## Calculated maximum atomic spin moments of crystals that contain manganese

Here we collect calculated maximum atomic spin moments for 8 crystals that contain manganese. The calculations used PBEsol and were run in GPAW. The mean atomic mass is included for reference. It is fixed by the formula, not computed.

```
crystal	structure	max. spin moment of an atom (μB)	mean atomic mass (u)
MnCdTe2	R3m	4.160	105.64
MnCoTeSe	P3m1	3.223	80.11
Mn3HgSeS3	Pm	4.235	67.57
Mn2BiSbO6	R3	3.609	53.66
Mn2SO	P2_1/m	3.851	39.48
Mn3Co3SO5	P31m	3.586	37.81
Mn2SeSO8	Amm2	4.375	29.07
NaMnO2	P-1	3.407	27.48
```

Looking at the maximum atomic spin moment column, the largest value is 4.375 μB for Mn2SeSO8 and the smallest is 3.223 μB for MnCoTeSe. We see no clear trend connecting the mean atomic mass to the maximum atomic spin moment here. The mean maximum atomic spin moment is 4.012 μB for the 4 crystals that contain sulfur and 3.600 μB for all others. These results do not establish that every crystal listed can be made. Some exist only as computed structures.